# Density of states near the Fermi level, volume per atom and Fermi velocity in a set of crystals that contain titanium

Here we look at 14 crystals that contain titanium. Their density of states near the Fermi level, volume per atom and Fermi velocity were calculated with revTPSS, using VASP 6.6.1, and are given in the table.

| crystal | structure | DOS within 0.2 eV of the Fermi level (states/eV per atom) | volume per atom (Å³) | mean Fermi velocity (×10⁵ m/s) |
|---|---|---|---|---|
| TiAlWMo | F-43m | 1.02 | 15.407 | 2.535 |
| LiTiSe2 | P-3m1 | 0.57 | 18.017 | 3.421 |
| TiTaSiC | R3m | 0.56 | 13.338 | 4.500 |
| TiNi2Sn | Heusler | 0.64 | 13.781 | 3.213 |
| TiRh | CsCl type | 1.38 | 14.550 | 3.494 |
| HfTiCN | P3m1 | 0.39 | 10.942 | 4.091 |
| TiMoN2 | P4/mmm | 0.59 | 9.828 | 5.355 |
| TiGaNi2 | Heusler | 0.82 | 12.245 | 2.799 |
| TiVCN | R3m | 0.41 | 9.255 | 4.351 |
| TiAlNi2 | Heusler | 0.84 | 12.386 | 2.937 |
| TiOs | CsCl type | 0.19 | 14.403 | 7.714 |
| LiTiS2 | P-3m1 | 0.50 | 15.605 | 3.822 |
| TiSi2 | I4/mmm | 0.71 | 13.852 | 4.622 |
| TiCu3 | Fm-3m | 0.73 | 12.451 | 3.344 |

Looking at the volume per atom, the two ends are LiTiSe2 (18.017 Å³) and TiVCN (9.255 Å³). In this table we could not see any clear relation between the Fermi velocity and the volume per atom. For the 3 crystals in the table that contain nitrogen, the mean volume per atom comes to 10.008 Å³. For all the others it is 14.185 Å³.